## Films that contain cadmium: density of states near the Fermi level and surface energy

The following table covers 12 films that contain cadmium. Their density of states near the Fermi level and surface energy are not measured values but results of r2SCAN calculations that I carried out with GPAW 26.7.0.

```
crystal,crystal structure,film,DOS within 0.2 eV of the Fermi level (states/eV per atom),surface energy (J/m²)
Cd2SeS(100),P4/nmm,10.0 Å,0.047,0.664
CdO(110),rock salt,6.6 Å,0.151,1.461
CdSn2As2(11-20),R-3m,8.1 Å,0.226,0.523
CaCdPb(10-10),P-62m,20.0 Å,0.244,0.805
Li2CdGe(110),Heusler,4.5 Å,0.280,0.478
Cd2TeSe(100),P4/nmm,6.3 Å,0.292,0.555
LiCdPtSn(110),F-43m,9.2 Å,0.306,0.710
CdAg(110),CsCl type,11.7 Å,0.357,0.824
CdSnAs2(11-20),R-3m,8.0 Å,0.418,0.532
Cd3Os4Si3(100),C2/m,14.0 Å,0.673,1.285
SrCd(110),CsCl type,16.9 Å,0.827,0.575
ScCd3(0001),P6_3/mmc,4.8 Å,1.103,0.887
```

Of the crystals in the table, ScCd3(0001) has the highest density of states near the Fermi level (1.103 states/eV per atom) and Cd2SeS(100) the lowest (0.047 states/eV per atom). Sorting the crystals by surface energy does not bring their densities of states near the Fermi level into any recognizable pattern.